Maximum zone-centre phonon frequency without LO shift and elastic constant C12 of crystals that contain phosphorus, calculated values

For 10 crystals that contain phosphorus, the maximum zone-centre phonon frequency without LO shift and elastic constant C12 were computed with LDA in SIESTA 5.4.2. The table shows them. The mean atomic mass in the table is not a calculated result. It follows from the formula.

```json
[
  {"crystal": "BP", "structure": "P-6m2", "max. phonon at Γ, no LO shift (cm⁻¹)": 997.6, "mean atomic mass (u)": 21, "C12 (GPa)": 126},
  {"crystal": "Al2PN", "structure": "R3m", "max. phonon at Γ, no LO shift (cm⁻¹)": 649.3, "mean atomic mass (u)": 25, "C12 (GPa)": 81},
  {"crystal": "Mg2ZnAsP", "structure": "P3m1", "max. phonon at Γ, no LO shift (cm⁻¹)": 354.7, "mean atomic mass (u)": 44, "C12 (GPa)": 54},
  {"crystal": "CsNa2P", "structure": "Heusler", "max. phonon at Γ, no LO shift (cm⁻¹)": 150.7, "mean atomic mass (u)": 52, "C12 (GPa)": 13},
  {"crystal": "MgAgP", "structure": "P-62m", "max. phonon at Γ, no LO shift (cm⁻¹)": 316.4, "mean atomic mass (u)": 54, "C12 (GPa)": 84},
  {"crystal": "Mg2PbP2", "structure": "P-4m2", "max. phonon at Γ, no LO shift (cm⁻¹)": 268.9, "mean atomic mass (u)": 64, "C12 (GPa)": 50},
  {"crystal": "Mg2HgAsP", "structure": "P3m1", "max. phonon at Γ, no LO shift (cm⁻¹)": 296.3, "mean atomic mass (u)": 71, "C12 (GPa)": 62},
  {"crystal": "BaNiAgP2", "structure": "I-4m2", "max. phonon at Γ, no LO shift (cm⁻¹)": 344.6, "mean atomic mass (u)": 73, "C12 (GPa)": 58},
  {"crystal": "WPCl", "structure": "P-6m2", "max. phonon at Γ, no LO shift (cm⁻¹)": 351.0, "mean atomic mass (u)": 83, "C12 (GPa)": 69},
  {"crystal": "In2AsP", "structure": "R3m", "max. phonon at Γ, no LO shift (cm⁻¹)": 311.3, "mean atomic mass (u)": 84, "C12 (GPa)": 44}
]
```

Crystals with a higher maximum zone-centre phonon frequency without LO shift mostly have a higher elastic constant C12 as well, though not without exceptions. Compare Mg2ZnAsP with MgAgP: maximum zone-centre phonon frequency without LO shift 354.7 cm⁻¹ against 316.4 cm⁻¹, elastic constant C12 54 GPa against 84 GPa. The maximum zone-centre phonon frequency without LO shift of Mg2ZnAsP is higher, and still its elastic constant C12 is lower. The elastic constant C12 is highest for BP (126 GPa) and lowest for CsNa2P (13 GPa).